The change in volume per atom and distance to the site's neighbours below were calculated for 17 phosphorus-doped crystals with PBEsol, using the unnamed code.

| crystal | crystal structure | defect | change in volume (%) | mean distance to neighbours (Å) |
|---|---|---|---|---|
| MgSc2GeO6 | P2_1/c | P-doped, cell of 40 atoms | 5.69 | 2.3994 |
| BiFeO3 | R3c | P-doped, cell of 40 atoms | 0.86 | 2.2189 |
| ZnGa2O4 | spinel | P-doped, cell of 28 atoms | 4.85 | 2.2806 |
| Ge2BiSbTe5 | Cm | P-doped, cell of 36 atoms | −1.66 | 2.7446 |
| Ga4GeO8 | C2/m | P-doped, cell of 39 atoms | 2.11 | 2.2892 |
| Zr3InN2 | P6_3/mmc | P-doped, cell of 36 atoms | 2.54 | 2.4593 |
| Si6Ge3Sn | R3m | P-doped, cell of 70 atoms | −0.30 | 2.3729 |
| BaAl2Se2S2 | Cccm | P-doped, cell of 28 atoms | 0.15 | 2.3520 |
| Ba3SnO | Pm-3m | P-doped, cell of 35 atoms | −1.62 | 3.7547 |
| ZnO | zinc blende | P-doped, cell of 32 atoms | 3.42 | 2.2450 |
| Sr3V2O8 | R-3m | P-doped, cell of 52 atoms | 3.78 | 2.2118 |
| InTe | I4/mcm | P-doped, +1% biaxial strain in the (001) plane, cell of 32 atoms | −0.74 | 2.5739 |
| BeO | P4_2/mnm | P-doped, cell of 32 atoms | 6.58 | 2.0038 |
| Mg2ZnCdO4 | P4/mmm | P-doped, cell of 32 atoms | 4.66 | 2.3861 |
| BiVO4 | I4_1/a | P-doped, cell of 24 atoms | 0.72 | 2.4782 |
| HfTa4C5 | C2/m | P-doped, cell of 30 atoms | 2.95 | 2.4208 |
| Cd4TeSe2S | Pm | P-doped, cell of 32 atoms | −2.17 | 2.4935 |

The distance to the site's neighbours is largest for P-doped Ba3SnO, at 3.7547 Å, and smallest for P-doped BeO, at 2.0038 Å. By and large, the crystals with the larger distance to the site's neighbours are those with the smaller change in volume per atom. P-doped MgSc2GeO6 and P-doped BiFeO3 break the pattern. The distance to the site's neighbours of P-doped MgSc2GeO6 is larger (2.3994 Å against 2.2189 Å), but its change in volume per atom is larger (5.69 % against 0.86 %). A further exception is P-doped Zr3InN2 against P-doped Si6Ge3Sn: its distance to the site's neighbours is larger (2.4593 Å against 2.3729 Å), but its change in volume per atom is larger (2.54 % against −0.30 %). The distance to the site's neighbours of P-doped Zr3InN2 (2.4593 Å) is close to that of P-doped Cd4TeSe2S (2.4935 Å). Their changes in volume per atom, 2.54 % and −2.17 %, are not.